In this exercise we work with 11 point defects in crystals that contain silicon, whose gap between filled and empty levels, outward shift of the neighbours and maximum shift of a host atom were computed at the PBE level in VASP 6.6.1.

| crystal | crystal structure | defect | gap between filled and empty levels (eV) | mean outward shift of neighbours (Å) | max. shift of a host atom (Å) |
|---|---|---|---|---|---|
| SiGe7 | Amm2 | Ge vacancy (site 2 of 5), cell of 31 atoms | 0.0 | -0.30 | 0.474 |
| Si2GeN4 | Pm | Si vacancy (site 2 of 4), cell of 27 atoms | 0.0 | 0.11 | 0.198 |
| Si3N4 | Fd-3m | Si vacancy (6-fold site), cell of 27 atoms | 0.0 | 0.15 | 0.200 |
| SiSn3O8 | C2/m | Sn vacancy (site 2 of 2), cell of 35 atoms | 0.0 | 0.12 | 0.235 |
| Hf3Si3N8 | R3 | N vacancy (next to 2 Si), cell of 27 atoms | 0.3 | 0.08 | 0.241 |
| Si3Ge3N8 | R3 | N vacancy (next to 1 Ge and 2 Si), cell of 27 atoms | 0.3 | -0.04 | 0.302 |
| ScTaSi2O8 | I-4m2 | O vacancy (site 2 of 2), cell of 35 atoms | 1.9 | -0.21 | 0.224 |
| YTaSi2O8 | I-4m2 | Si vacancy (site 1 of 2), cell of 35 atoms | 2.0 | -0.24 | 0.518 |
| Hf4Si2GeSnO16 | P-4m2 | O vacancy (site 3 of 4), cell of 23 atoms | 2.2 | -0.44 | 0.493 |
| TiSiO4 | F-43m | O vacancy, cell of 23 atoms | 2.5 | -0.22 | 0.297 |
| Mg2SiO4 | spinel | Si vacancy, cell of 27 atoms | 2.7 | 0.68 | 0.716 |

For the N vacancy in Si3Ge3N8 the maximum shift of a host atom is 0.302 Å, for the O vacancy in TiSiO4 it is 0.297 Å, nearly equal. Their gap between filled and empty levels, however, is 0.3 eV and 2.5 eV respectively. If the rows are compared pairwise, the one with the larger maximum shift of a host atom usually also has the larger gap between filled and empty levels. Compare the Ge vacancy in SiGe7 with the O vacancy in ScTaSi2O8. With 0.474 Å against 0.224 Å, the Ge vacancy in SiGe7 has the larger maximum shift of a host atom, and still its gap between filled and empty levels is smaller: 0.0 eV against 1.9 eV. Averaged over the 6 crystals that contain oxygen, the gap between filled and empty levels comes to 1.9 eV, compared with 0.1 eV for the rest.